# Computed work function, density of states near the Fermi level and net spin moment per atom, films that contain nickel

The table lists work function, density of states near the Fermi level and net spin moment per atom for 10 films that contain nickel, calculated with BLYP in SIESTA. Geometries come from an earlier relaxation with PBE.

```
crystal	crystal structure	film	work function (eV)	DOS within 0.2 eV of the Fermi level (states/eV per atom)	net moment per atom (μB)
FeCo2Ni2Ru(001)	–	12 Å, Ru at the surface	4.70	1.3	1.4
FeCoNi(001)	–	12 Å, Fe at the surface	4.41	0.9	1.7
NiPt(100)	–	9 Å, Pt at the surface	4.93	1.6	0.6
Ni2PdPt(100)	–	9 Å, Pd at the surface	4.62	1.5	0.5
FeCo2Ni2Mo(001)	–	12 Å, Mo at the surface	4.30	1.2	1.0
FeCo2Ni2Pd(001)	–	12 Å, Pd at the surface	4.67	1.0	1.3
FeNi3(111)	Cu3Au type	4.1 Å	4.49	1.2	1.2
Ni2CuPt(100)	–	9 Å, Cu at the surface	4.33	1.3	0.4
Ni2PtRu(100)	–	9 Å, Ru at the surface	4.56	1.7	0.7
Ni2Pd(100)	Immm	6.6 Å	3.93	1.9	0.6
```

Crystals with a larger net spin moment per atom mostly have a lower density of states near the Fermi level. Ni2PtRu(100) and Ni2CuPt(100) run against this: Ni2PtRu(100) has the larger net spin moment per atom (0.7 μB against 0.4 μB), yet its density of states near the Fermi level is higher, 1.7 states/eV per atom against 1.3 states/eV per atom. FeCo2Ni2Ru(001) against FeCo2Ni2Mo(001) breaks the tendency too. The net spin moment per atom of FeCo2Ni2Ru(001) is larger (1.4 μB vs. 1.0 μB), but its density of states near the Fermi level, 1.3 states/eV per atom, is higher than the 1.2 states/eV per atom of FeCo2Ni2Mo(001). The mean net spin moment per atom is 1.3 μB among the 5 crystals that contain iron and 0.6 μB among the rest.